Minimum direct gap, ionisation energy and electron affinity calculated for films with (110) faces

GPAW 26.7.0 calculations at the PBE0@PBE level were carried out for 14 films with (110) faces, and the resulting minimum direct gap, ionisation energy and electron affinity are tabulated below. The geometries used here had been relaxed with PBE.

| crystal | crystal structure | film | minimum direct gap (eV) | ionisation energy (eV) | electron affinity (eV) |
|---|---|---|---|---|---|
| Ga5Sb3As2(110) | – | 11 Å, As at the surface | 1.5 | 5.27 | 3.760 |
| SiGe(110) | zinc blende | 15.9 Å, H-capped | 2.2 | 5.17 | 2.998 |
| CdS(110) | zinc blende | 10.5 Å | 3.1 | 7.00 | 3.902 |
| ZnTe(110) | zinc blende | 10.9 Å | 3.1 | 6.10 | 2.970 |
| SiSe2(110) | I-42d | 8.0 Å | 3.6 | 7.24 | 3.695 |
| SiC(110) | zinc blende | 7.8 Å, H-capped | 3.8 | 6.08 | 2.386 |
| TlI(110) | rock salt | 10.1 Å | 4.0 | 6.34 | 2.300 |
| Al3PN2(110) | Cmc2_1 | 10.1 Å | 4.2 | 6.58 | 2.780 |
| MgO(110) | rock salt | 10.5 Å | 4.3 | 6.39 | 2.045 |
| Cd2As2O7(110) | C2/m | 11.1 Å | 4.6 | 9.02 | 4.719 |
| AlN(110) | zinc blende | 12.4 Å | 4.9 | 7.01 | 2.348 |
| Rb2BrCl(110) | P4/mmm | 11.6 Å | 5.8 | 6.71 | 0.940 |
| NaCl(110) | rock salt | 10.1 Å | 6.3 | 7.67 | 1.374 |
| Y2Si2O7(110) | C2/m | 10.8 Å | 6.6 | 8.03 | 1.400 |

Crystals with a larger electron affinity tend to have a smaller minimum direct gap. This tendency is not followed by Cd2As2O7(110) and ZnTe(110). Although Cd2As2O7(110) has the larger electron affinity (4.719 eV against 2.970 eV), its minimum direct gap is larger (4.6 eV against 3.1 eV).